## Crystals that contain germanium: calculated effective hole mass, band gap and effective electron mass

Using VASP at the SCAN level, I obtained the effective hole mass, band gap and effective electron mass for 9 crystals that contain germanium, as tabulated below. The geometries come from an earlier relaxation with r2SCAN, not from the method used for the properties. The mean atomic mass in the table is not a result of the calculations but follows directly from each formula. Whether all of these crystals can actually be made is not addressed by the calculations, and some of them exist only on paper.

| crystal | hole mass (mₑ) | mean atomic mass (u) | band gap (eV) | electron mass (mₑ) |
|---|---|---|---|---|
| TiGeO4 (P2_1/c) | 1.665 | 31 | 1.896 | 1.281 |
| TiSiGe2O8 (Pmmn) | 1.460 | 29 | 2.173 | 1.123 |
| Si6GeSnO16 (C2) | 3.360 | 26 | 4.636 | 0.803 |
| SiGePbO6 (P2) | 2.866 | 45 | 2.030 | 0.661 |
| HfGe4SnO8 (P2/m) | 1.335 | 51 | 1.827 | 0.613 |
| Si9Ge (R3m) | 0.219 | 33 | 0.769 | 0.265 |
| ZnGeO3 (R3c) | 2.470 | 37 | 2.264 | 0.243 |
| CdGeO3 (R-3c) | 1.928 | 47 | 1.661 | 0.202 |
| Cd2Ag4GeSnS8 (Pm) | 0.427 | 69 | 0.805 | 0.142 |

Of all entries, TiGeO4 has the largest effective electron mass (1.281 mₑ) and Cd2Ag4GeSnS8 the smallest (0.142 mₑ). I observe a tendency for the mean atomic mass to decrease as the effective electron mass increases, with some exceptions. Compare TiGeO4 and Si6GeSnO16. The effective electron mass of TiGeO4 is larger (1.281 mₑ against 0.803 mₑ), but its mean atomic mass is higher (31 u against 26 u), contrary to the tendency.